Crystals of space group P2/m and their calculated band gaps

Calculations with HSE06@PBE in GPAW yielded the band gaps of 11 crystals of space group P2/m, which are listed below. Prior to these calculations, the geometries were relaxed with PBEsol. The mean atomic mass listed in the table follows from the composition and requires no calculation.

| crystal | band gap (eV) | mean atomic mass (u) |
|---|---|---|
| NaLaMg4Bi4 | 0.8 | 109.50 |
| MgInSe2I | 1.2 | 84.79 |
| NaLaMg4Sb4 | 0.9 | 74.62 |
| NaLaMg4As4 | 1.4 | 55.88 |
| HfSn3O8 | 3.4 | 55.22 |
| BaSrSb4O12 | 4.7 | 50.22 |
| Zr2HfGeO8 | 4.2 | 46.80 |
| HfSiGe2O8 | 3.8 | 39.99 |
| SiGeSn2O8 | 3.3 | 38.84 |
| NaLaMg4P4 | 1.6 | 38.30 |
| NaLi2F3 | 9.9 | 15.64 |

Among the crystals considered, NaLi2F3 has the largest band gap (9.9 eV) and NaLaMg4Bi4 the smallest (0.8 eV). Crystals with a higher mean atomic mass tend to have a smaller band gap. One departure from the trend involves BaSrSb4O12 and NaLaMg4P4: BaSrSb4O12 has the higher mean atomic mass of the two (50.22 u versus 38.30 u) but the larger band gap (4.7 eV versus 1.6 eV). Those 5 crystals that contain magnesium show a mean band gap of 1.2 eV, whereas the others show 4.9 eV.